Listed below are the maximum zone-centre phonon frequency without LO shift and volume per atom of 13 crystals that contain chromium, as calculated with PET-OMat-S in UPET. Not all of these crystals may be possible to make, and calculations of this kind can't tell us which. Some exist only on paper.

```
crystal    structure  max. phonon at Γ, no LO shift (cm⁻¹)  volume per atom (Å³)
CrCuAsCl         R3m                                 288.9                 19.16
CrGa4           Immm                                 255.4                 18.23
Zr2CrSi6        C222                                 406.4                 15.08
LaCrFeO4         R3m                                 611.6                 14.26
Cr3Fe3Sn2      P-6m2                                 267.4                 14.04
TaNbCr2N2       P4mm                                 560.8                 11.29
ZrCrN2        P4/mmm                                 527.2                 10.90
ZrCrCN           R3m                                 633.8                 10.78
V3CrO8          C2/m                                 631.4                 10.29
Ta3V2CrC6       C2/m                                 680.0                 10.16
CrMoC2          R-3m                                 668.1                  9.51
CrMoC2      P6_3/mmc                                 747.2                  9.38
NbCrSi4N6      P-3m1                                 714.5                  9.18
```

The highest maximum zone-centre phonon frequency without LO shift in the table belongs to CrMoC2 (P6_3/mmc), with 747.2 cm⁻¹, and the lowest to CrGa4, with 255.4 cm⁻¹. Crystals with a higher maximum zone-centre phonon frequency without LO shift mostly have a smaller volume per atom. This does not hold for Zr2CrSi6 and Cr3Fe3Sn2. The maximum zone-centre phonon frequency without LO shift of Zr2CrSi6 is higher (406.4 cm⁻¹ against 267.4 cm⁻¹), but its volume per atom of 15.08 Å³ is larger than the 14.04 Å³ of Cr3Fe3Sn2.